**Computed maximum atomic spin moment, formation energy and density for a set of crystals that contain platinum**

The maximum atomic spin moment, formation energy and density given here for 6 crystals that contain platinum were obtained by calculation, with PW91 as the method and SIESTA as the code.

| crystal | structure | max. spin moment of an atom (μB) | formation energy (eV/atom) | density (g/cm³) |
|---|---|---|---|---|
| MnCoPdPt5 | Pmm2 | 3.843 | -0.1809 | 16.7 |
| MnFePt2 | Pmmm | 3.831 | -0.4058 | 14.4 |
| FePt3 | Cu3Au type | 3.313 | -0.2246 | 17.7 |
| FeCoNiPt | Pmmm | 2.933 | -0.1552 | 12.2 |
| CoCu9Pt2 | P4/mmm | 1.549 | -0.0252 | 11.3 |
| Ni3Pt | Cmmm | 0.771 | -0.0279 | 12.5 |

The largest maximum atomic spin moment in this set belongs to MnCoPdPt5 (3.843 μB), and the smallest maximum atomic spin moment belongs to Ni3Pt (0.771 μB). In general, a higher formation energy goes along with a smaller maximum atomic spin moment in these crystals, with some exceptions. Not every pair fits the tendency. The formation energy of MnCoPdPt5 (-0.1809 eV/atom) is higher than that of MnFePt2 (-0.4058 eV/atom), but the maximum atomic spin moment of MnCoPdPt5, 3.843 μB, is larger than the 3.831 μB found for MnFePt2. A mean maximum atomic spin moment of 3.359 μB is found for the 3 crystals that contain iron, and one of 2.054 μB for the remaining crystals.